Below you will find 9 films that contain indium, each with its ionisation energy, band gap, mean nearest-neighbour distance and electron affinity as calculated in Quantum ESPRESSO 7.5 with PBEsol.

```
crystal,crystal structure,film,ionisation energy (eV),band gap (eV),mean nearest-neighbour distance (Å),electron affinity (eV)
Y2Sc2InN5(110),I4mm,4.7 Å,3.21,0.638,2.19,2.57
Sc3In2N5(010),Immm,6.9 Å,4.09,0.845,2.23,3.24
Sc2InN3(100),C2/m,20.4 Å,4.14,0.744,2.22,3.39
AlInCu2O4(11-20),R-3m,6.1 Å,4.64,0.369,1.86,4.27
GaInCu2O4(10-10),P-3m1,8.2 Å,5.03,0.370,1.89,4.66
InN(10-10),wurtzite,9.2 Å,5.19,0.326,2.09,4.86
InAlN2(11-20),R3m,9.9 Å,5.27,0.904,1.92,4.37
In2CdSe4(101),I-42m,15.5 Å,5.70,0.830,2.56,4.87
Al2GaInO6(10-10),P-3m1,11.0 Å,5.96,1.662,1.89,4.29
```

As a rough guide, the crystals whose electron affinity is larger are mostly also the ones whose ionisation energy is higher. The tendency does not hold for InN(10-10) and Al2GaInO6(10-10). Although InN(10-10) has a larger electron affinity (4.86 eV against 4.29 eV), its ionisation energy (5.19 eV) is lower than that of Al2GaInO6(10-10) (5.96 eV).